Below are formation energy, effective electron mass and effective hole mass of 10 crystals of space group Cm. They come from r2SCAN calculations run in GPAW.

| crystal | formation energy (eV/atom) | electron mass (mₑ) | hole mass (mₑ) |
|---|---|---|---|
| Al2GaIn2Sb5 | -0.25 | 0.052 | 0.118 |
| In5AsP4 | -0.39 | 0.060 | 0.154 |
| BeCd4Te3Se2 | -0.61 | 0.116 | 0.281 |
| ZnCd9Hg2S12 | -0.74 | 0.138 | 0.360 |
| Y2AlIn3N6 | -0.74 | 0.121 | 0.731 |
| InAlN2 | -0.77 | 0.196 | 1.383 |
| Zn3Cd2SeS4 | -0.89 | 0.162 | 0.375 |
| Mg2Cd6Se5S3 | -0.96 | 0.150 | 0.418 |
| Sc5AlInN7 | -1.69 | 0.432 | 0.632 |
| Sc2AlInO6 | -3.06 | 0.537 | 3.416 |

For the effective electron mass, Al2GaIn2Sb5 marks the low end of the table and Sc2AlInO6 the high end. Where the effective electron mass is larger, the formation energy is usually lower.

InAlN2 and Mg2Cd6Se5S3 go against the tendency. The effective electron mass is larger for InAlN2, at 0.196 mₑ against 0.150 mₑ. Its formation energy is still higher, at -0.77 eV/atom against -0.96 eV/atom. Averaged over the 5 crystals that contain aluminium, the effective electron mass is 0.268 mₑ. The remaining crystals give 0.125 mₑ.